Results for films with (10-10) faces: minimum direct gap and ionisation energy

Calculations with HSE06@PBE in GPAW 26.7.0 gave the minimum direct gap and ionisation energy of the 15 films with (10-10) faces shown below. Relaxation of the structures was done separately, with r2SCAN, before the present calculations.

| crystal | crystal structure | film | minimum direct gap (eV) | ionisation energy (eV) |
|---|---|---|---|---|
| GaAs(10-10) | wurtzite | 13.7 Å | 1.5 | 5.207 |
| BP(10-10) | wurtzite | 11.0 Å | 2.3 | 5.414 |
| MgS(10-10) | P6_3mc | 3.5 Å | 2.1 | 5.445 |
| ZnTe(10-10) | P6_3mc | 7.4 Å | 2.3 | 5.681 |
| SiC(10-10) | P6_3mc | 5.4 Å, H-capped | 4.2 | 5.724 |
| GaP(10-10) | wurtzite | 6.6 Å | 2.4 | 5.761 |
| Cd3TeSe2(10-10) | P6_3mc | 7.6 Å | 1.8 | 5.811 |
| AlAs(10-10) | wurtzite | 7.0 Å | 2.5 | 5.816 |
| MgTe(10-10) | P6_422 | 14.2 Å | 2.5 | 6.135 |
| KAgBr2(10-10) | P-3m1 | 14.7 Å | 3.4 | 6.426 |
| ZnSe(10-10) | P6_3mc | 3.5 Å | 3.2 | 6.487 |
| AlN(10-10) | wurtzite | 10.8 Å | 4.0 | 6.539 |
| MgCd5SeS5(10-10) | P31m | 18.6 Å | 2.5 | 6.684 |
| BeS(10-10) | wurtzite | 14.8 Å | 5.2 | 6.993 |
| HfGeO4(10-10) | P6_3mc | 5.2 Å | 2.9 | 7.025 |

At the two ends of the range in ionisation energy stand HfGeO4(10-10), with 7.025 eV, and GaAs(10-10), with 5.207 eV. The minimum direct gap and the ionisation energy broadly increase together across the table. Compare SiC(10-10) and MgCd5SeS5(10-10). The minimum direct gap is larger for SiC(10-10) (4.2 eV) than for MgCd5SeS5(10-10) (2.5 eV), while the ionisation energy is lower for SiC(10-10) (5.724 eV) than for MgCd5SeS5(10-10) (6.684 eV).